**Crystals of space group P2_1/m that contain germanium: mean nearest-neighbour distance, band gap and lattice parameter b**

The following table collects mean nearest-neighbour distance, band gap and lattice parameter b for 9 crystals of space group P2_1/m that contain germanium. These are calculated values, obtained with LDA using CP2K. The mean atomic mass follows from the formula alone, so it is not among the calculated results.

| crystal | mean nearest-neighbour distance (Å) | band gap (eV) | mean atomic mass (u) | b (Å) |
|---|---|---|---|---|
| Ge2SiN4 | 1.7601 | 3.467 | 32.8 | 2.989 |
| Ge2SnN4 | 1.8394 | 1.732 | 45.7 | 3.149 |
| GeSnO4 | 1.9032 | 1.520 | 42.6 | 3.802 |
| Ge3P2N2 | 1.9706 | 0.339 | 44.0 | 3.548 |
| Ni2SiGe | 2.2619 | 0.000 | 54.5 | 3.384 |
| SiGe | 2.3510 | 0.449 | 50.4 | 3.880 |
| Ti2Ni2SiGe | 2.3689 | 0.000 | 52.3 | 3.617 |
| SiGeSn2 | 2.4693 | 0.166 | 84.5 | 4.218 |
| Ge3Sn | 2.4827 | 0.000 | 84.1 | 4.066 |

The lattice parameter b of SiGeSn2, 4.218 Å, is the largest in the table, while that of Ge2SiN4, 2.989 Å, is the smallest. If we compare the lattice parameter b with the mean nearest-neighbour distance, we see a general tendency for a larger lattice parameter b to come with a larger mean nearest-neighbour distance. GeSnO4 and Ni2SiGe are one example that goes against this tendency. GeSnO4 has the larger lattice parameter b (3.802 Å against 3.384 Å), but its mean nearest-neighbour distance is smaller: 1.9032 Å against 2.2619 Å.